### Band gap, effective electron mass and mean nearest-neighbour distance calculated for crystals that contain oxygen

In this example, 13 crystals that contain oxygen are compared. Their band gap, effective electron mass and mean nearest-neighbour distance were calculated with revTPSS, using VASP.

```
crystal,structure,band gap (eV),electron mass (mₑ),mean nearest-neighbour distance (Å)
Th2SiGeO8,I-4m2,4.6,0.644,1.8190
LaLuAl2O6,Imm2,4.4,0.760,1.9667
Hf2SiSnO8,I-4m2,3.4,0.525,1.8507
TiO2,Pnma,3.1,3.556,1.8507
Ge2SnO6,C2/c,2.3,0.320,1.7859
NaCrO2,C2/m,2.0,1.493,2.1002
BaTiO3,Amm2,1.9,0.631,2.1437
Mg2NbAlO6,Fm-3m,1.6,0.297,2.0277
HfGeO4,R-3m,1.5,0.345,2.1172
WO3,P2_1/c,1.5,0.473,1.8129
MgZn2O3,R3,1.4,0.211,1.9756
GeSnO4,I4_1/a,1.2,0.146,1.8644
ZnCdSnO3,Pmm2,0.4,0.388,2.0297
```

The smallest band gap in this set, 0.4 eV, belongs to ZnCdSnO3, and the largest band gap, 4.6 eV, belongs to Th2SiGeO8. In general, the band gap tends to be larger where the effective electron mass is larger. This is a tendency, not a strict rule. An exception to this tendency is formed by TiO2 and Th2SiGeO8. The effective electron mass of TiO2 is larger (3.556 mₑ against 0.644 mₑ), yet its band gap (3.1 eV) is smaller than that of Th2SiGeO8 (4.6 eV). Another exception is seen when NaCrO2 is compared with Hf2SiSnO8. Although the effective electron mass of NaCrO2 is larger (1.493 mₑ versus 0.525 mₑ), the band gap of NaCrO2 is smaller, with 2.0 eV against 3.4 eV.